**Crystals of space group C222 that contain platinum: lattice parameter b and lattice parameter a**

Using MACE with MACE-MPA-0, we obtained the lattice parameter b and lattice parameter a of 12 crystals of space group C222 that contain platinum, listed in the table below.

```
crystal,b (Å),a (Å)
Al4Pt2W3,8.371,4.75
Al8CuPtIr2,8.426,5.31
Al8CoCu2Pt,8.446,5.03
Al8Cu2PtRh,8.513,5.11
Al8Cu2PtRu,8.515,5.12
Al8Cu2PtIr,8.532,5.10
Ta4Al11Pt,8.568,5.36
Al8Cu2AgPt,8.651,5.10
TiAl8Pt3,8.665,5.38
Nb2Co2NiPtSi4,9.903,5.16
Zr2Ni2PtRuSi4,10.108,5.40
Hf2CoPt3Si4,10.120,5.47
```

Crystals with a larger lattice parameter b mostly have a larger lattice parameter a as well. Al8Cu2AgPt and Al8CuPtIr2 go against this tendency. Al8Cu2AgPt has the larger lattice parameter b (8.651 Å against 8.426 Å), yet its lattice parameter a, 5.10 Å, is smaller than that of Al8CuPtIr2, 5.31 Å. The lattice parameter a is largest for Hf2CoPt3Si4 at 5.47 Å and smallest for Al4Pt2W3 at 4.75 Å.